**Net spin moments per atom of crystals that contain iron**

This entry lists 16 crystals that contain iron together with their net spin moments per atom, which I obtained from LAK calculations in VASP 6.6.1. I used structures relaxed with PBE as input for these calculations. The mean atomic mass is not a result of the calculations. It follows directly from the formula. Whether all of these crystals can be made is not something these calculations show. Some of them have only been proposed on paper.

| crystal | structure | mean atomic mass (u) | net moment per atom (μB) |
|---|---|---|---|
| Sr2FePtO6 | P4/mmm | 52.22 | 0.485 |
| TaFePb2O6 | P4/mmm | 74.72 | 0.498 |
| La2AlFeO6 | I4/m | 45.66 | 0.500 |
| TaFePb2O6 | Fm-3m | 74.72 | 0.500 |
| ScFeBi2O6 | R3 | 61.48 | 0.500 |
| CaFe2PbO6 | P4/mmm | 45.50 | 0.799 |
| Mn3FeGe4 | R3 | 63.90 | 1.205 |
| FeNi2Pt | Pmmm | 92.08 | 1.268 |
| MnFeNi2PdPt3 | Amm2 | 114.98 | 1.341 |
| Fe2Ni2PdPt | P2/m | 88.43 | 1.393 |
| FeNiPt | Imm2 | 103.21 | 1.413 |
| FeNi | R-3m | 57.27 | 1.801 |
| Mn3GaFe3Si | R3m | 53.77 | 1.851 |
| Fe4NiPtIr2 | C2/m | 107.70 | 1.870 |
| Fe3Ni2 | C2/m | 56.98 | 1.985 |
| FeCo | CsCl type | 57.39 | 2.425 |

The largest net spin moment per atom here belongs to FeCo, at 2.425 μB. At the other end is Sr2FePtO6, with 0.485 μB. The mean atomic mass and the net spin moment per atom appear unrelated here. For the 6 entries that contain oxygen, the mean net spin moment per atom comes to 0.547 μB, compared with 1.655 μB for all others.